Each row is one of 8 crystals that contain phosphorus, and the columns give its Young's modulus, mean nearest-neighbour distance, elastic constant C44 and elastic constant C12 as calculated with GFN1-xTB using tblite.

```
crystal           Young's modulus (GPa)  mean nearest-neighbour distance (Å)  C44 (GPa)  C12 (GPa)
Al2AsP (P2_13)                       92                                2.367      34.90         42
Ga7SbAs5P (R3m)                      69                                2.494      24.43         43
AlGa2P3 (P3m1)                       96                                2.420      33.63         45
Al4GaAs4P (R3m)                      79                                2.410      26.14         45
Al2AsP (F-43m)                       86                                2.388      45.27         55
AlB5As2P4 (P3m1)                    210                                1.966      67.11         59
BP (R-3m)                           299                                1.854     114.26         73
AlB3P4 (P-43m)                      191                                2.086      87.97         82
```

There is a clear tendency in the table. Crystals whose mean nearest-neighbour distance is larger usually have an elastic constant C44 that is lower. One pair that goes against it is AlGa2P3 (mean nearest-neighbour distance 2.420 Å, elastic constant C44 33.63 GPa) and Al4GaAs4P (mean nearest-neighbour distance 2.410 Å, elastic constant C44 26.14 GPa). AlGa2P3 has the larger mean nearest-neighbour distance, yet its elastic constant C44 is higher. The largest mean nearest-neighbour distance in the table belongs to Ga7SbAs5P (2.494 Å), the smallest to BP (1.854 Å).